# A table of cadmium-doped crystals with their distance to the site's neighbours and change in volume per atom

Each row is one of 6 cadmium-doped crystals. The distance to the site's neighbours and change in volume per atom come from calculations with PBE. The program was Quantum ESPRESSO.

<table>
<tr><th>crystal</th><th>crystal structure</th><th>defect</th><th>mean distance to neighbours (Å)</th><th>change in volume (%)</th></tr>
<tr><td>InSe</td><td>rock salt</td><td>Cd-doped, cell of 32 atoms</td><td>2.90</td><td>-0.726</td></tr>
<tr><td>In2AsP</td><td>Cm</td><td>Cd-doped, cell of 24 atoms</td><td>2.61</td><td>-0.523</td></tr>
<tr><td>InAs</td><td>Imm2</td><td>Cd-doped, +2.25% biaxial strain in the (110) plane, cell of 32 atoms</td><td>2.69</td><td>-0.375</td></tr>
<tr><td>Zr2Au</td><td>I4/mmm</td><td>Cd-doped, cell of 27 atoms</td><td>3.09</td><td>0.582</td></tr>
<tr><td>Sc2GaIn3N6</td><td>P4mm</td><td>Cd-doped, cell of 48 atoms</td><td>2.43</td><td>0.752</td></tr>
<tr><td>BaAgAs</td><td>P6_3/mmc</td><td>Cd-doped, cell of 24 atoms</td><td>2.72</td><td>0.992</td></tr>
</table>

Cd-doped BaAgAs has the largest change in volume per atom in the table, at 0.992 %. Cd-doped InSe has the smallest change in volume per atom, at -0.726 %. Sorting by distance to the site's neighbours does not sort by change in volume per atom. In this set they seem unrelated.